## Calculated band gap and density of crystals that contain calcium

Below are 10 crystals that contain calcium with their band gap and density, calculated with r2SCAN using GPAW 26.7.0.

```
crystal             band gap (eV)  density (g/cm³)
CaTiO3 (Imma)               2.647             4.01
SrCaSn2O6 (Fm-3m)           2.528             5.84
Ca2Mn3O8 (C2/m)             1.960             4.11
Ca3SiO (Imma)               0.352             2.61
Ca3PbO (Pm-3m)              0.242             5.01
Sr3Ca (Cu3Au type)          0.000             2.37
SrCa3Si8 (C222)             0.000             2.82
CaTl2Sn (P4/mmm)            0.000             8.55
CaGa2C2 (P2/m)              0.000             4.53
CaAl2C2 (P2/m)              0.000             2.67
```

The density and the band gap show no clear relation in this table.